### A table of minimum optical phonon frequency, maximum zone-centre phonon frequency without LO shift and Fermi velocity for crystals that contain lithium

Below are 18 crystals that contain lithium with their minimum optical phonon frequency, maximum zone-centre phonon frequency without LO shift and Fermi velocity, each calculated with PBEsol using Quantum ESPRESSO.

```
crystal    structure  min. optical phonon at Γ (cm⁻¹)  max. phonon at Γ, no LO shift (cm⁻¹)  mean Fermi velocity (×10⁵ m/s)
LiAlAg2      Heusler                              107                                368.42                           12.23
LiHg3     Cu3Au type                               39                                196.46                           11.76
LiAg2Si      Heusler                              105                                357.43                           11.14
LiInAgPd       F-43m                              121                                343.54                           10.63
LiIn2Pd      Heusler                              124                                315.50                           10.52
Li2GaAu        F-43m                              135                                403.28                           10.46
LiMgCdPd       F-43m                              140                                355.88                            9.62
Li2Pd         P6/mmm                             -104                                482.42                            8.39
Li2PdSb        F-43m                              134                                367.26                            8.19
LiSnPb2      Heusler                               56                                167.71                            7.96
Li2GaRh        F-43m                              185                                443.21                            7.78
Li2InNi        F-43m                              160                                416.73                            6.86
Li3Pt          Fm-3m                              205                                415.56                            6.73
LiPb           Fd-3m                               80                                214.67                            6.33
LiGa           Fd-3m                              175                                368.06                            5.04
LiIr         WC type                              193                                450.55                            4.46
LiRh2As      Heusler                              175                                441.13                            2.88
Li2Sc         I4/mmm                              234                                373.27                            2.61
```

In this table, LiAlAg2 has the highest Fermi velocity, at 12.23 ×10⁵ m/s, and Li2Sc the lowest, at 2.61 ×10⁵ m/s. In general, crystals with a higher minimum optical phonon frequency have a lower Fermi velocity, although the relation is only approximate.

Compare LiMgCdPd and LiPb. The minimum optical phonon frequency is higher for LiMgCdPd (140 cm⁻¹ against 80 cm⁻¹), but the Fermi velocity of LiMgCdPd is higher (9.62 ×10⁵ m/s against 6.33 ×10⁵ m/s), contrary to the trend. The mean Fermi velocity is 11.33 ×10⁵ m/s for the 3 crystals that contain silver and 7.31 ×10⁵ m/s for all others. In the phonon table, a negative frequency stands for an imaginary one. Any such entry means the structure is not stable in this form.